## Films that contain copper compared by mean nearest-neighbour distance, electron affinity, ionisation energy and surface energy

The values in the following table, the mean nearest-neighbour distance, electron affinity, ionisation energy and surface energy of 16 films that contain copper, were obtained from PBEsol calculations in the unnamed plane-wave code.

| crystal | crystal structure | film | mean nearest-neighbour distance (Å) | electron affinity (eV) | ionisation energy (eV) | surface energy (J/m²) |
|---|---|---|---|---|---|---|
| CuScO2(11-20) | R-3m | 4.8 Å | 1.8622 | 1.99 | 4.07 | 1.21 |
| AlIn2Cu3O6(010) | C2/m | 4.7 Å | 1.8637 | 3.95 | 4.28 | 1.12 |
| AlCuO2(10-10) | P6_3/mmc | 12.3 Å | 1.8518 | 3.40 | 4.89 | 1.08 |
| ScGaCu2O4(11-20) | P-3m1 | 7.7 Å | 1.8640 | 3.43 | 4.37 | 1.02 |
| SrCu2O3(100) | Cmmm | 7.8 Å | 1.9677 | 4.24 | 4.27 | 0.89 |
| CaCu2O3(100) | Pmmn | 4.1 Å | 1.8919 | 4.50 | 4.79 | 0.82 |
| Cu2O(311) | Pn-3m | 5.1 Å | 1.8334 | 4.56 | 5.28 | 0.69 |
| Ba2Cu2O3(100) | C2/m | 19.4 Å | 1.9737 | 1.73 | 3.45 | 0.52 |
| CuSbS2(100) | Pnma | 6.0 Å | 2.3434 | 4.76 | 5.01 | 0.47 |
| Cu2SiS3(110) | Cmc2_1 | 16.3 Å | 2.1559 | 4.32 | 5.38 | 0.45 |
| GaCuSe2(110) | I-42d | 17.7 Å | 2.3733 | 4.35 | 5.03 | 0.43 |
| SrCu2SiS4(100) | I-42m | 9.2 Å | 2.2721 | 3.55 | 4.90 | 0.43 |
| V2CuO6(100) | P-1 | 10.4 Å | 1.7138 | 6.26 | 6.70 | 0.42 |
| InCuSe2(11-20) | R3m | 6.1 Å | 2.4115 | 4.61 | 4.87 | 0.38 |
| Ba2CuP2O8(001) | C2/m | 6.6 Å | 1.7345 | 4.51 | 5.02 | 0.32 |
| LiCuS(101) | P4_2/mmc | 9.5 Å | 2.3166 | 2.65 | 3.49 | 0.32 |

On the whole, the electron affinity is larger where the ionisation energy is higher, although the rule is not strict. Not every pair fits, however. Compared with InCuSe2(11-20), Cu2SiS3(110) has the higher ionisation energy, 5.38 eV against 4.87 eV, and still its electron affinity of 4.32 eV is smaller than the 4.61 eV of InCuSe2(11-20).